### Calculated gap between filled and empty levels, outward shift of the neighbours, defect formation energy and maximum shift of a host atom for point defects in crystals that contain gallium

The table below contains 10 point defects in crystals that contain gallium. For each of them it gives the gap between filled and empty levels, outward shift of the neighbours, defect formation energy and maximum shift of a host atom, which were calculated with r2SCAN using the unnamed code.

```
crystal      crystal structure                                               defect  gap between filled and empty levels (eV)  mean outward shift of neighbours (Å)  defect formation energy (eV)  max. shift of a host atom (Å)
Al5GaAs2P4                P3m1   Al-on-As antisite (next to 4 Al), cell of 36 atoms                                       0.0                                 0.085                          4.24                            0.2
Sc3GaO6                    R-3                          O vacancy, cell of 39 atoms                                       2.9                                −0.074                          6.07                            0.6
GaBO3                     R-3c                   B-on-Ga antisite, cell of 40 atoms                                       4.5                                −0.054                          1.82                            0.2
GaBAs2                     R3m                  As-on-Ga antisite, cell of 28 atoms                                       0.4                                 0.123                          2.38                            0.3
Al4Ga4As3P5                 Cm     As-on-P antisite (site 1 of 5), cell of 32 atoms                                       1.6                                 0.054                          0.17                            0.1
Y2GaInN4                  R-3m                  In-on-Ga antisite, cell of 32 atoms                                       2.2                                 0.064                          0.14                            0.1
AlGaIn2N4                   Pm                         Al vacancy, cell of 31 atoms                                       0.4                                 0.311                          9.42                            0.4
AlGaInSb2P              C222_1                   Sb-on-P antisite, cell of 24 atoms                                       0.6                                 0.186                          0.51                            0.2
AlGaCu2Se4                 I-4                         Al vacancy, cell of 39 atoms                                       0.0                                −0.114                          3.42                            0.1
MgGa2O4                   Imma  O vacancy (next to 3 Ga and 1 Mg), cell of 27 atoms                                       1.9                                −0.030                          5.41                            0.3
```

The highest defect formation energy in the table belongs to the Al vacancy in AlGaIn2N4, at 9.42 eV. The lowest belongs to the In-on-Ga antisite in Y2GaInN4, at 0.14 eV. Looking at the defect formation energy and the maximum shift of a host atom side by side, the two tend to rise together. Not every pair follows the trend. The Al vacancy in AlGaCu2Se4, whose defect formation energy is higher than that of the Sb-on-P antisite in AlGaInSb2P (3.42 eV versus 0.51 eV), has a maximum shift of a host atom of 0.1 Å, which is smaller than the 0.2 Å found for the Sb-on-P antisite in AlGaInSb2P. Likewise, the Al-on-As antisite in Al5GaAs2P4 has a higher defect formation energy than the As-on-Ga antisite in GaBAs2 (4.24 eV and 2.38 eV), yet the maximum shift of a host atom of the Al-on-As antisite in Al5GaAs2P4 (0.2 Å) is smaller than the maximum shift of a host atom of the As-on-Ga antisite in GaBAs2 (0.3 Å).

Defect energies are given for neutral defects, with atoms exchanged with the pure elements.